For 6 films with (001) faces, electron affinity and ionisation energy were calculated with r2SCAN+D3(BJ), using VASP. The table gives the results. Before these calculations, all structures had been relaxed with PBE.

```
crystal	crystal structure	film	electron affinity (eV)	ionisation energy (eV)
TeO2(001)	P2_12_12_1	17.6 Å	3.9	7.2
KNa2F3(001)	–	8 Å, Na at the surface	1.4	7.0
CdSnO3(001)	Pnma	8.3 Å	5.8	6.9
KF(001)	–	8 Å, K at the surface	0.4	6.3
Ag2Te(001)	P2_1/c	11.6 Å	4.2	4.2
LaBi(001)	rock salt	6.7 Å	3.7	3.9
```

CdSnO3(001) has the largest electron affinity in the table, 5.8 eV. KF(001) has the smallest, 0.4 eV. Here the ionisation energy varies without a clear connection to the electron affinity.